Calculated values of volume per atom and density for 14 crystals of space group P6/mmm follow. Method: PBE, program: the unnamed code. Unlike the other columns, mean atomic mass follows directly from the formula.

| crystal | mean atomic mass (u) | volume per atom (Å³) | density (g/cm³) |
|---|---|---|---|
| CsLi3P2 | 35.95 | 29.72 | 2.0 |
| SrNb | 90.26 | 26.43 | 5.7 |
| CdSe | 95.69 | 23.23 | 6.8 |
| Ga2Sb | 87.07 | 22.63 | 6.4 |
| W3Sn2P | 136.65 | 20.48 | 11.1 |
| NaNb2O5 | 36.10 | 18.76 | 3.2 |
| Fe2I | 79.53 | 18.42 | 7.2 |
| Si8N | 26.52 | 17.16 | 2.6 |
| Zn2BeO3 | 31.29 | 15.01 | 3.5 |
| Ir | 192.22 | 14.97 | 21.3 |
| HfSi2B4 | 39.70 | 11.12 | 5.9 |
| HgH3 | 50.90 | 11.05 | 7.7 |
| Al3BN2 | 19.96 | 10.31 | 3.2 |
| B3As | 26.84 | 10.18 | 4.4 |

Of all entries, Ir reaches the highest density (21.3 g/cm³), while CsLi3P2 has the lowest (2.0 g/cm³). Crystals with a higher mean atomic mass mostly have a higher density as well.

The trend breaks for SrNb and HgH3. Although the mean atomic mass of SrNb is higher, at 90.26 u against 50.90 u, its density of 5.7 g/cm³ is lower than the 7.7 g/cm³ of HgH3. SrNb has the heavier atoms but is the less dense of the two. Its atoms take up more room: 26.43 Å³ per atom against 11.05 Å³ for HgH3. Density is mean atomic mass over volume per atom, so the larger volume outweighs the extra mass.